### Calculated surface energy and mean nearest-neighbour distance for films that contain gallium

Here, 16 films that contain gallium are listed with their surface energy and mean nearest-neighbour distance. Each value was computed with MACE-MPA-0 in MACE.

| crystal | crystal structure | film | surface energy (J/m²) | mean nearest-neighbour distance (Å) |
|---|---|---|---|---|
| GaInTe2(11-20) | R-3m | 6.4 Å | 0.28 | 2.84 |
| Ti3Al2Ga(001) | P2/m | 6.9 Å | 1.57 | 2.75 |
| GaRu3(0001) | P6_3/mmc | 8.6 Å | 1.98 | 2.64 |
| CeGa2Pd2(100) | P4/nmm | 8.4 Å | 1.02 | 2.64 |
| AlGaAu(110) | P4mm | 10.8 Å | 0.58 | 2.62 |
| GaIn2SbAs2(100) | Imm2 | 6.5 Å | 0.45 | 2.57 |
| Ga2NiPt(110) | P4/mmm | 8.5 Å | 0.59 | 2.54 |
| Ga2GeTe(11-20) | R3m | 6.2 Å | 0.43 | 2.53 |
| GaPt(110) | P2_13 | 6.9 Å | 0.96 | 2.52 |
| Ga4InAs5(11-20) | R3m | 6.2 Å | 0.53 | 2.48 |
| Ga3AlAs4(010) | Cm | 7.9 Å | 0.53 | 2.46 |
| GaIn2P3(11-20) | P3m1 | 4.1 Å | 0.50 | 2.42 |
| Ga2AsN(11-20) | R3m | 3.6 Å | 0.27 | 2.02 |
| LaGaO3(11-20) | R-3c | 5.5 Å | 0.84 | 2.01 |
| GaInN2(110) | I-42d | 5.1 Å | 1.43 | 1.95 |
| Li3AlGa2O6(010) | Cm | 4.6 Å | 0.84 | 1.79 |

There is no obvious pattern linking the mean nearest-neighbour distance to the surface energy in these data. Compare GaRu3(0001) and AlGaAu(110). Their mean nearest-neighbour distance is almost the same, 2.64 Å and 2.62 Å. Their surface energy is not, with 1.98 J/m² for GaRu3(0001) and 0.58 J/m² for AlGaAu(110). GaInTe2(11-20) has a mean nearest-neighbour distance of 2.84 Å. This is the largest mean nearest-neighbour distance in the table. Li3AlGa2O6(010) has the smallest mean nearest-neighbour distance, at 1.79 Å.